**Table of electron affinity and mean nearest-neighbour distance for films that contain carbon**

The table below lists the electron affinity and mean nearest-neighbour distance of 16 films that contain carbon, as calculated with PBEsol in Quantum ESPRESSO 7.5.

| crystal | crystal structure | film | electron affinity (eV) | mean nearest-neighbour distance (Å) |
|---|---|---|---|---|
| SiC(10-10) | NiAs type | 4.9 Å | 5.76 | 1.97 |
| Ag2CO3(001) | P2_1/m | 9.8 Å | 5.02 | 1.56 |
| Si2GeC(010) | Cm | 8.5 Å | 4.88 | 1.99 |
| Si4GeC(110) | P-1 | 13.8 Å | 4.80 | 2.01 |
| Si5GeC2(11-20) | R3m | 6.5 Å | 4.54 | 2.06 |
| MgC2(001) | I4/mmm | 8.4 Å | 4.40 | 1.57 |
| In2TeC(11-20) | R3m | 5.9 Å | 4.32 | 2.33 |
| CdCN2(110) | I-42d | 13.8 Å | 3.85 | 1.45 |
| Ti2C(110) | Fd-3m | 4.3 Å | 3.83 | 2.08 |
| CaC2(110) | I4/mmm | 10.8 Å | 3.73 | 1.69 |
| CO2(001) | P4_12_12 | 7.0 Å | 3.72 | 1.32 |
| TiC(110) | zinc blende | 8.3 Å | 3.39 | 1.98 |
| TiSiC2(11-20) | P3m1 | 9.7 Å | 3.36 | 1.88 |
| TiSiGeC(11-20) | P3m1 | 3.6 Å | 3.29 | 1.99 |
| Sc3C2F(11-20) | P-3m1 | 9.9 Å | 2.87 | 2.15 |
| Sc2CO(11-20) | P-6m2 | 3.8 Å | 2.60 | 2.09 |

Of the crystals in the table, SiC(10-10) had the largest electron affinity, at 5.76 eV, and Sc2CO(11-20) the smallest, at 2.60 eV. The electron affinity and the mean nearest-neighbour distance did not appear to be related in any clear way for these crystals. Although their electron affinity was almost identical, 4.40 eV for MgC2(001) and 4.32 eV for In2TeC(11-20), the two differed clearly in mean nearest-neighbour distance, with 1.57 Å against 2.33 Å.